## Maximum atomic spin moment and volume per atom in a set of crystals of four elements

Listed below are 9 crystals of four elements together with their maximum atomic spin moment and volume per atom, each obtained from a PBE calculation in VASP 6.6.1.

```
crystal                 max. spin moment of an atom (μB)  volume per atom (Å³)
Zr2Hf2In5Ni2 (P2/m)                                 0.00                  20.4
Zr6Al8Ni8Ir7 (Fm-3m)                                0.00                  15.2
ZrHf2CrC4 (C2/m)                                    1.83                  11.8
Ti6Ga16Ni6Pt (Fm-3m)                                0.00                  14.7
La3TiAl2O9 (P-3m1)                                  0.63                  11.5
RbK2Mn2F7 (I4/mmm)                                  4.57                  16.7
Hf3Co2Cu2Sn4 (C2/m)                                 0.34                  18.2
Zr2In3Fe3Sn (P6_3/mcm)                              2.39                  18.9
LaY2TiO6 (P3m1)                                     0.87                  13.5
```

Among the crystals that contain nickel, 3 in all, the mean maximum atomic spin moment comes to 0.00 μB, whereas the other entries give a mean of 1.77 μB. There is no evident trend linking the volume per atom to the maximum atomic spin moment across these entries.

Volumes from PBE tend to be a little larger than measured ones, which makes the densities slightly low. Whether every one of these crystals can actually be made is not something these calculations show. Some are known only on paper.